This table gives 15 films with (100) faces with their minimum direct gap, ionisation energy and electron affinity, calculated in Quantum ESPRESSO 7.5 with LDA. The input structures are PBE relaxed structures.

| crystal | crystal structure | film | minimum direct gap (eV) | ionisation energy (eV) | electron affinity (eV) |
|---|---|---|---|---|---|
| Al2BN3(100) | Cmc2_1 | 4.5 Å | 1.8 | 4.83 | 3.1 |
| Si2CN4(100) | Aea2 | 13.8 Å | 3.7 | 6.86 | 3.2 |
| MgF2(100) | – | 9 Å, F at the surface | 6.3 | 9.84 | 3.7 |
| Si4Ge(100) | C2/m | 11.3 Å, H-capped | 1.1 | 4.92 | 3.9 |
| LiBeAs(100) | P4/nmm | 5.6 Å | 0.7 | 4.47 | 4.0 |
| GaIn2Sb3(100) | I-4m2 | 9.2 Å | 0.4 | 4.74 | 4.3 |
| Al2GaP2N(100) | I-4m2 | 7.3 Å | 0.8 | 5.18 | 4.4 |
| Mg2ClF3(100) | – | 9 Å, Cl at the surface | 3.0 | 7.42 | 4.4 |
| Sc2GeTe4(100) | I-4m2 | 8.9 Å | 0.7 | 5.05 | 4.5 |
| LaSbTe(100) | P4/nmm | 8.8 Å | 0.2 | 4.68 | 4.5 |
| Al2CO(100) | Ima2 | 7.9 Å | 0.3 | 5.13 | 4.9 |
| ScAlO3(100) | C2/m | 10.6 Å | 3.5 | 7.67 | 4.9 |
| CaTa2O6(100) | P4_2/mnm | 9.8 Å | 2.9 | 7.85 | 5.0 |
| PdPtS2(100) | – | 9 Å, S at the surface | 0.4 | 5.73 | 5.6 |
| GaPO4(100) | I-4 | 10.0 Å | 3.0 | 8.71 | 5.7 |

Ionisation energy tends to be higher where minimum direct gap is larger. Compare Al2BN3(100) and PdPtS2(100). Al2BN3(100) has a larger minimum direct gap (1.8 eV vs 0.4 eV), but its ionisation energy is lower: 4.83 eV vs 5.73 eV. Of all entries, MgF2(100) has the largest minimum direct gap, 6.3 eV, and LaSbTe(100) the smallest minimum direct gap, 0.2 eV.